For 9 crystals that contain tungsten, the Debye temperature and Young's modulus were calculated at the MACE-MPA-0 level using MACE. The results are collected in the following table.

\begin{tabular}{lrr}
\hline
crystal & elastic Debye temperature (K) & Young's modulus (GPa) \\
\hline
HfWO5 (Pmc2\_1) & 238.3 & 52.05 \\
CrW2As2C (Amm2) & 285.4 & 130.08 \\
YTaW3Mo (R3m) & 278.1 & 179.16 \\
Ta2CoW (Heusler) & 307.7 & 228.50 \\
FeW3 (Fm-3m) & 329.4 & 265.84 \\
CoW4P (P4/mcc) & 353.1 & 283.75 \\
TaW2B6 (R-3m) & 554.9 & 377.25 \\
Ta3W2N5 (Amm2) & 471.9 & 397.96 \\
WMo3N4 (P-3m1) & 685.8 & 559.66 \\
\hline
\end{tabular}

Of all entries, WMo3N4 has the highest Debye temperature (685.8 K) and HfWO5 the lowest (238.3 K). As a rule, though not without exception, a crystal with a higher Young's modulus also has a higher Debye temperature. An exception: YTaW3Mo has a higher Young's modulus than CrW2As2C (179.16 GPa and 130.08 GPa), but the Debye temperature of YTaW3Mo, 278.1 K, is lower than that of CrW2As2C, 285.4 K.